# Calculated values of band gaps, crystals that contain gallium

For 9 crystals that contain gallium, the band gaps were calculated with PBE in SIESTA. The results are given below. The calculations use geometries relaxed earlier with PBEsol. Unlike the other columns, the mean atomic mass follows from the formula alone.

```
crystal             mean atomic mass (u)  band gap (eV)
YScGa2N4 (P3m1)                     41.2            2.0
Y3GaN4 (P3m1)                       49.1            0.9
GaIn3P4 (Cm)                        67.3            0.8
LiGaO2 (Imma)                       27.2            0.7
GaInSbP (Cm)                        84.3            0.4
GaInAs2 (Cm)                        83.6            0.0
LiGaGe (P6_3mc)                     49.8            0.0
GaIn4Sb3As2 (R3m)                  104.4            0.0
LuMgGa3In3 (P-4m2)                  94.1            0.0
```

Ranked by band gap, the crystals largely fall in the reverse order in mean atomic mass, but the match is not exact. The tendency does not hold for GaInSbP and LiGaGe. Although GaInSbP has a larger band gap (0.4 eV against 0.0 eV), its mean atomic mass is higher (84.3 u against 49.8 u). A further case concerns Y3GaN4 and LiGaO2. Here Y3GaN4 has the larger band gap, 0.9 eV against 0.7 eV for LiGaO2, and its mean atomic mass (49.1 u) is still higher than that of LiGaO2 (27.2 u). Averaged over the 5 crystals that contain indium, the band gap is 0.2 eV. For the rest of the table the mean is 0.9 eV.

Compared with measurement, band gaps from PBE are usually too small.